### Calculated density, volume per atom and formation energy of crystals of space group Pm

VASP calculations with PBEsol give the density, volume per atom and formation energy listed here for 8 crystals of space group Pm.

\begin{tabular}{lrrr}
\hline
crystal & density (g/cm³) & volume per atom (Å³) & formation energy (eV/atom) \\
\hline
Ga5In3N8 & 6.5 & 12.79 & -0.37 \\
CoCuSiGe & 7.2 & 12.87 & -0.23 \\
MgCd7O8 & 6.2 & 15.71 & -1.21 \\
Ag2PdSn & 10.6 & 17.20 & -0.21 \\
Si2Ge3SnP8 & 3.5 & 21.51 & 0.13 \\
GaIn2BAs4 & 5.6 & 22.59 & 0.00 \\
Ga3InAs3P & 5.2 & 23.34 & -0.28 \\
Cs4ZnHgCl8 & 3.7 & 34.26 & -1.60 \\
\hline
\end{tabular}

The largest volume per atom belongs to Cs4ZnHgCl8 (34.26 Å³), the smallest to Ga5In3N8 (12.79 Å³). Crystals with a higher density mostly have a smaller volume per atom. Ag2PdSn does not fit this trend. Its density is higher than that of Ga5In3N8 (10.6 g/cm³ against 6.5 g/cm³), yet its volume per atom is larger (17.20 Å³ against 12.79 Å³). Although the atoms of Ag2PdSn take up more room than those of Ga5In3N8, Ag2PdSn is denser. The reason is mean atomic mass: 110.22 u for Ag2PdSn, 50.32 u for Ga5In3N8. Ga3InAs3P is also an exception. Its density is higher than that of Si2Ge3SnP8 (5.2 g/cm³ against 3.5 g/cm³), yet its volume per atom is larger (23.34 Å³ against 21.51 Å³). Heavier atoms explain why Ga3InAs3P is denser than Si2Ge3SnP8 even with more room per atom: the mean atomic mass is 72.47 u for Ga3InAs3P and 45.75 u for Si2Ge3SnP8. These calculations do not show whether all of these crystals can be made. Some exist only on paper.